Collected here are 11 crystals that contain lead together with their band gaps, as calculated in GPAW 26.7.0 with rSCAN. All structures had been relaxed with PBE before the properties were calculated with a different method. Only the mean atomic mass is not a calculated result. It is obtained from the formula.

| crystal | band gap (eV) | mean atomic mass (u) |
|---|---|---|
| CsPbI3 (P4/mbm) | 1.837 | 144.2 |
| Tl2SnPbICl5 (Pmmm) | 1.224 | 103.9 |
| WPb3S6 (Fm-3m) | 0.000 | 99.8 |
| Ti2SnPbSe6 (P4/mmm) | 0.000 | 89.5 |
| Ge7Pb (Pmm2) | 0.000 | 89.5 |
| Si2Ge3Pb (I-4m2) | 0.000 | 80.2 |
| ZrHfPb2O6 (P4mm) | 2.601 | 78.0 |
| TiSnPb2O6 (P4mm) | 2.464 | 67.7 |
| CdPbF4 (R-3m) | 3.626 | 65.9 |
| Ba3PbF8 (Pm-3m) | 5.778 | 64.3 |
| Ca3PbF8 (Pm-3m) | 5.434 | 40.0 |

A mean band gap of 4.946 eV belongs to the 3 crystals that contain fluorine, and one of 1.016 eV to all the others. The band gap and the mean atomic mass largely run against each other: a larger band gap usually comes with a lower mean atomic mass. CsPbI3 and Ti2SnPbSe6 provide a counterexample. The band gap of CsPbI3 is larger (1.837 eV against 0.000 eV), but the mean atomic mass of CsPbI3 is higher (144.2 u against 89.5 u).